Net spin moments per atom of crystals that contain iron

For this exercise I calculated the net spin moments per atom of 11 crystals that contain iron with PBEsol, running SIESTA, and collected the results in the table below. Unlike the other columns, the mean atomic mass needs no calculation beyond the formula.

```
crystal     structure  net moment per atom (μB)  mean atomic mass (u)
Fe2NiB            I-4                      1.00                  45.3
Fe2TeSe         P-6m2                      0.97                  79.6
NbFeO4           Cmmm                      0.82                  35.5
MnGa4FeO8       F-43m                      0.65                  37.0
LaLuFe2O6         R32                      0.60                  52.2
SrFePdGe2       I-4m2                      0.42                  79.0
Zr2FeBiTe2      P-4m2                      0.37                 117.1
Li4Fe3NiO8       R-3m                      0.36                  23.9
Al2FeMo3         P4mm                      0.12                  66.3
FeCoPt6        I4/mmm                      0.00                 160.7
FeCN2            Cmcm                      0.00                  24.0
```

With mean atomic mass values of 79.6 u and 79.0 u, Fe2TeSe and SrFePdGe2 are hard to tell apart by mean atomic mass. Their net spin moment per atom separates them clearly, 0.97 μB against 0.42 μB. Among these crystals, knowing the mean atomic mass tells me little about the net spin moment per atom. Whether all of these crystals can be made is not something these calculations show. Some of them exist only on paper.